Here I collect 7 point defects in crystals that contain aluminium together with their maximum gap near the Fermi level and maximum atomic spin moment. All values come from my own RPBE calculations in GPAW 26.7.0. For the structures I relied on a prior relaxation with PBEsol, a separate method from the one behind these numbers.

```
crystal	crystal structure	defect	max. gap near the Fermi level (eV)	max. spin moment of an atom (μB)
Al2AsPO8	I-4	Al vacancy, cell of 23 atoms	3.02	0.45
AlH6ClO4	C2/c	Se-doped, cell of 48 atoms	3.76	0.37
AlInO3	R3c	Pb-doped, cell of 40 atoms	1.14	0.21
AlGaCu2O4	P-3m1	Al vacancy, cell of 31 atoms	1.03	0.20
YScAl4N6	Cm	Ge-doped, cell of 36 atoms	1.09	0.14
AlB3P4	P-4m2	P vacancy (next to 2 B), cell of 31 atoms	0.62	0.05
GaAlSb2	P3m1	Sb-on-Ga antisite (site 3 of 3), cell of 36 atoms	0.24	0.00
```

As a rough rule, the larger the maximum atomic spin moment, the larger the maximum gap near the Fermi level, with some exceptions. I would point to the Al vacancy in Al2AsPO8 and Se-doped AlH6ClO4 as a case that goes against this. Although the Al vacancy in Al2AsPO8 has the larger maximum atomic spin moment (0.45 μB, compared with 0.37 μB), its maximum gap near the Fermi level (3.02 eV) is smaller than that of Se-doped AlH6ClO4 (3.76 eV).